I calculated the surface energy and mean nearest-neighbour distance of 8 films with (100) faces with PET-OMat-S, using UPET, and put the results in the table below.

```
crystal       crystal structure    film  surface energy (J/m²)  mean nearest-neighbour distance (Å)
CsAuBr3(100)             I4/mmm  11.9 Å                    0.1                                 2.76
NbMnO4(100)               I-4m2   5.9 Å                    0.5                                 1.91
ZrTiO4(100)               I-4m2   7.8 Å                    0.6                                 1.92
Zn3Ge(100)               I4/mmm   4.0 Å                    0.6                                 2.76
Au3Bi(100)                 Pmmn   4.6 Å                    0.7                                 2.83
CuAg2Sn(100)               Pmmn   7.1 Å                    0.7                                 2.83
WSiGe(100)                 Cmcm   4.6 Å                    1.7                                 2.54
Ta3B2(100)               P4/mbm   6.2 Å                    3.0                                 2.12
```

As far as I can tell, the mean nearest-neighbour distance doesn't follow the surface energy here, in either direction.